8 crystals that contain hydrogen were calculated with r2SCAN in Quantum ESPRESSO. The table gives their densities of states near the Fermi level. Before the calculations, each structure was relaxed using PBEsol. The mean atomic mass is not a calculated result. It follows from the formula.

| crystal | mean atomic mass (u) | DOS within 0.2 eV of the Fermi level (states/eV per atom) |
|---|---|---|
| MnMoH (P3m1) | 51 | 0.692 |
| TiMoH (Cm) | 48 | 0.683 |
| TaVH (Cm) | 78 | 0.594 |
| ZrMoH (Amm2) | 63 | 0.576 |
| ZrTiH2 (Pmmm) | 35 | 0.466 |
| VMoH (Cm) | 49 | 0.351 |
| Li4MoH4 (I4/m) | 14 | 0.216 |
| SrCuH3 (cubic perovskite) | 31 | 0.041 |

Where the density of states near the Fermi level is higher, the mean atomic mass is usually higher too. The trend breaks for MnMoH and TaVH. Although the density of states near the Fermi level of MnMoH is higher, at 0.692 states/eV per atom against 0.594 states/eV per atom, its mean atomic mass of 51 u is lower than the 78 u of TaVH. The density of states near the Fermi level ranges from 0.041 states/eV per atom for SrCuH3 to 0.692 states/eV per atom for MnMoH.